The gap between filled and empty levels, change in volume per atom and distance to the site's neighbours of carbon-doped crystals that contain germanium

Below you will find 13 carbon-doped crystals that contain germanium. Their gap between filled and empty levels, change in volume per atom and distance to the site's neighbours were calculated with PBEsol, and GPAW was the program used.

<table>
<tr><th>crystal</th><th>crystal structure</th><th>defect</th><th>gap between filled and empty levels (eV)</th><th>change in volume (%)</th><th>mean distance to neighbours (Å)</th></tr>
<tr><td>Si2GeN4</td><td>Imma</td><td>C-doped, cell of 28 atoms</td><td>0.00</td><td>1.09</td><td>1.94</td></tr>
<tr><td>Si3Ge3N8</td><td>Cc</td><td>C-doped, cell of 28 atoms</td><td>0.59</td><td>1.04</td><td>1.86</td></tr>
<tr><td>Ge3N4</td><td>Fd-3m</td><td>C-doped, cell of 28 atoms</td><td>0.00</td><td>0.97</td><td>1.99</td></tr>
<tr><td>GeSnTe2</td><td>R3m</td><td>C-doped, cell of 32 atoms</td><td>0.14</td><td>-1.57</td><td>2.87</td></tr>
<tr><td>Si5Ge3</td><td>R3m</td><td>C-doped, cell of 48 atoms</td><td>0.29</td><td>-2.48</td><td>2.07</td></tr>
<tr><td>Si5Ge6Sn</td><td>P3m1</td><td>C-doped, cell of 48 atoms</td><td>0.00</td><td>-2.58</td><td>2.04</td></tr>
<tr><td>Si3Ge</td><td>R3m</td><td>C-doped, cell of 48 atoms</td><td>0.37</td><td>-2.79</td><td>2.00</td></tr>
<tr><td>SiGe</td><td>zinc blende</td><td>C-doped, cell of 32 atoms</td><td>0.23</td><td>-3.30</td><td>2.07</td></tr>
<tr><td>Si3Ge4Sn</td><td>Pmm2</td><td>C-doped, cell of 32 atoms</td><td>0.14</td><td>-3.81</td><td>2.11</td></tr>
<tr><td>SiGe7</td><td>Amm2</td><td>C-doped, cell of 32 atoms</td><td>0.00</td><td>-3.88</td><td>2.08</td></tr>
<tr><td>Si4Ge5Sn</td><td>Cm</td><td>C-doped, cell of 30 atoms</td><td>0.17</td><td>-4.35</td><td>2.06</td></tr>
<tr><td>Si5Ge2</td><td>Imm2</td><td>C-doped, cell of 28 atoms</td><td>0.00</td><td>-4.97</td><td>1.99</td></tr>
<tr><td>Si2Ge</td><td>P-3m1</td><td>C-doped, cell of 24 atoms</td><td>0.09</td><td>-5.12</td><td>2.06</td></tr>
</table>

Within this table, knowing the change in volume per atom of a crystal does not help to predict its gap between filled and empty levels in any clear way.